Below are 12 films that contain germanium with their ionisation energy and surface energy relative to the bulk and H2. The values were calculated with PBE, using VASP.

```
crystal          crystal structure              film  ionisation energy (eV)  surface energy against bulk and H2 (J/m²)
Ge3Sn(11-20)                  P3m1   4.2 Å, H-capped                     5.4                                       0.31
Si3Ge(010)                  P2_1/m   5.8 Å, H-capped                     5.2                                       0.18
Si4Ge(100)                    C2/m  11.3 Å, H-capped                     4.8                                       0.26
SiGe3Sn2(11-20)               P3m1   6.4 Å, H-capped                     4.7                                       0.27
Si3GeSn2(010)                   Cm   6.2 Å, H-capped                     4.7                                       0.18
Si4GeSn(11-20)                P3m1   8.1 Å, H-capped                     4.7                                       0.11
SiGe(100)                     Pmma   7.9 Å, H-capped                     4.6                                       0.21
SiGeSn2(11-20)                P3m1   8.6 Å, H-capped                     4.6                                       0.12
Si2Ge3Sn(11-20)               P3m1   8.2 Å, H-capped                     4.6                                       0.18
Si2Ge(001)                    C2/c  12.9 Å, H-capped                     4.5                                       0.15
SiGe2(001)                    Cmcm   9.9 Å, H-capped                     4.4                                       0.21
GeSn(010)                     Imm2  13.1 Å, H-capped                     4.4                                       0.41
```

In this table the surface energy relative to the bulk and H2 and the ionisation energy show no clear relation.